**Computed density, maximum zone-centre phonon frequency without LO shift and volume per atom for crystals of two elements**

For 10 crystals of two elements, the table gives the density, maximum zone-centre phonon frequency without LO shift and volume per atom. These are calculated values, obtained with PET-OMAD-S in UPET.

```
crystal	structure	density (g/cm³)	max. phonon at Γ, no LO shift (cm⁻¹)	volume per atom (Å³)
RuB2	Fddd	7.76	699.0	8.75
TiC	rock salt	5.03	519.1	9.89
Zr3N	R-3c	6.82	516.8	17.52
Cr3O	P-31c	7.18	494.4	9.94
Si5Pb3	R3m	5.90	439.5	26.83
Al5Cu6	C2/c	5.47	350.9	14.25
PdSi	P2_13	8.03	293.0	13.91
VNi2	Immm	8.49	280.1	10.98
VRh8	I4/mmm	12.08	254.5	13.35
AuPd2	CdI2 type	14.78	195.6	15.35
```

On the whole, a higher maximum zone-centre phonon frequency without LO shift goes with a lower density, but not in every case. The trend does not hold for RuB2 and Al5Cu6. With 699.0 cm⁻¹ against 350.9 cm⁻¹, RuB2 has the higher maximum zone-centre phonon frequency without LO shift, and still its density, at 7.76 g/cm³, is higher than that of Al5Cu6, at 5.47 g/cm³. Of all the crystals listed, AuPd2 has the highest density (14.78 g/cm³) and TiC the lowest (5.03 g/cm³).